# Computed bulk modulus, shear modulus and formation energy for a set of crystals that contain magnesium

The table below collects the calculated bulk modulus, shear modulus and formation energy of 8 crystals that contain magnesium, obtained with SevenNet-l3i5 in SevenNet.

| crystal | structure | bulk modulus (GPa) | shear modulus (GPa) | formation energy (eV/atom) |
|---|---|---|---|---|
| Mg6ZnO7 | C2/m | 143.5 | 92.4 | -2.50 |
| MgZn2CdO4 | P1 | 114.2 | 33.6 | -1.61 |
| MgHgO2 | P3m1 | 94.1 | 27.1 | -1.33 |
| Mg3Zn2Se2S3 | R3m | 55.5 | 18.4 | -1.13 |
| Mg2SiGeN4 | Pc | 157.1 | 90.2 | -0.91 |
| MgZn2CdSe4 | P3m1 | 48.0 | 16.8 | -0.80 |
| MgGaInS4 | R3m | 65.3 | 17.1 | -0.76 |
| Mg5ZnAl2 | Amm2 | 45.0 | 8.7 | 0.00 |

Between Mg6ZnO7 and Mg5ZnAl2 lies the full spread in formation energy, from -2.50 eV/atom to 0.00 eV/atom. A higher formation energy is, for the most part, accompanied by a lower shear modulus. An exception appears with Mg2SiGeN4 and MgHgO2. Although Mg2SiGeN4 has the higher formation energy (-0.91 eV/atom against -1.33 eV/atom), its shear modulus of 90.2 GPa is higher than the 27.1 GPa of MgHgO2. The 3 crystals that contain oxygen have a mean formation energy of -1.81 eV/atom, the others one of -0.72 eV/atom.